Below you find the distance to the site's neighbours and change in volume per atom of 7 point defects in crystals that contain zinc. None of these values were measured. They were calculated with PET-OMat-S in UPET 0.3.1.

| crystal | crystal structure | defect | mean distance to neighbours (Å) | change in volume (%) |
|---|---|---|---|---|
| LiZn | Fd-3m | Cd-doped, cell of 32 atoms | 2.772 | 1.995 |
| Zn3CdO4 | P3m1 | N-doped, cell of 48 atoms | 1.973 | 0.093 |
| MgZn2Te3 | P3m1 | 8.33% P | 2.401 | -2.597 |
| MgTaZnRe | F-43m | Mo-doped, cell of 32 atoms | 2.795 | 0.438 |
| Mg2Zn3S5 | R3m | 6.67% Br | 2.752 | 2.387 |
| ZnCd3Se2S2 | Pm | 16.7% In, +1.2% biaxial strain in the (001) plane | 2.647 | 1.117 |
| ZnSnP2 | I-42d | 12.5% Br | 2.851 | 4.988 |

Let us start with the change in volume per atom. ZnSnP2 with 12.5% Br has the largest change in volume per atom in the table, at 4.988 %. MgZn2Te3 with 8.33% P has the smallest, at -2.597 %. Now compare the distance to the site's neighbours with the change in volume per atom. Crystals with a larger distance to the site's neighbours mostly have a larger change in volume per atom as well. This is a tendency, not a strict rule. Take Mo-doped MgTaZnRe and Mg2Zn3S5 with 6.67% Br as a counterexample. Their distance to the site's neighbours values are 2.795 Å and 2.752 Å. Their change in volume per atom values are 0.438 % and 2.387 %. So Mo-doped MgTaZnRe has the larger distance to the site's neighbours, but its change in volume per atom is smaller. Some crystals contain magnesium. There are 3 of them. On average, their change in volume per atom is 0.076 %. For the others, the average is 2.048 %.